Table of Poisson's ratio and shear modulus: crystals that contain selenium

Listed below are 7 crystals that contain selenium with their Poisson's ratio and shear modulus. All values were calculated with rev-vdW-DF2, using CP2K 2026.2.

```
crystal    structure  Poisson's ratio  shear modulus (GPa)
WSeS           P-3m1             0.22                 38.8
TaMoSe4        P-6m2             0.26                 27.5
Sn5Te4Se      I4/mmm             0.23                 27.4
Sr2Bi2Se5      P-3m1             0.24                 24.0
Cd2Bi2Se5      P-3m1             0.27                 23.1
TiSeS          P-3m1             0.31                 18.9
ZnCd3Se3S        R3m             0.36                 16.1
```

On the whole, the Poisson's ratio is lower where the shear modulus is higher. TaMoSe4 and Sn5Te4Se are an exception. The shear modulus of TaMoSe4, 27.5 GPa, exceeds that of Sn5Te4Se, 27.4 GPa, yet the Poisson's ratio of TaMoSe4 is higher: 0.26 against 0.23. Among the crystals, the 3 that contain sulfur average 0.30 in Poisson's ratio. The others average 0.25.